Calculations with PBEsol in Quantum ESPRESSO gave the mean nearest-neighbour distance, longitudinal speed of sound and linear thermal expansion coefficient at 300 K of 11 crystals that contain tantalum, which the table reports. The mean atomic mass is taken from the formula, not calculated.

```
crystal	structure	mean nearest-neighbour distance (Å)	mean atomic mass (u)	longitudinal speed of sound (km/s)	linear thermal expansion at 300 K (×10⁻⁶/K)
TaAl3	I4/mmm	2.7342	65.47	6.399	8.79
Ta3Sb	Pm-3n	2.6970	166.15	4.607	6.99
TaAs	I4_1md	2.5962	127.94	5.170	5.94
TaSiAs	P4/nmm	2.5958	94.65	5.703	7.03
TiTaCN	P4/mmm	2.1646	63.71	7.628	5.99
KTaO3	cubic perovskite	2.1586	53.61	7.296	6.38
LiTaO3	P6_322	2.0045	47.18	6.605	8.71
Ta2NbB6	R-3m	1.9953	57.74	7.588	5.86
Ti2TaB6	R-3m	1.9594	37.95	9.296	4.76
Ta2VB6	R-3m	1.9529	53.08	7.718	6.07
TaAl2B6	R-3m	1.9489	33.31	8.143	8.05
```

Of all entries, Ti2TaB6 has the highest longitudinal speed of sound (9.296 km/s) and Ta3Sb the lowest longitudinal speed of sound (4.607 km/s). As a tendency, the crystals with the higher longitudinal speeds of sound have the lower mean atomic masses. TiTaCN and LiTaO3 depart from this tendency. The longitudinal speed of sound of TiTaCN is higher (7.628 km/s against 6.605 km/s), but its mean atomic mass is higher (63.71 u against 47.18 u). For the 4 crystals that contain boron, the mean longitudinal speed of sound is 8.186 km/s. The remaining entries average 6.201 km/s.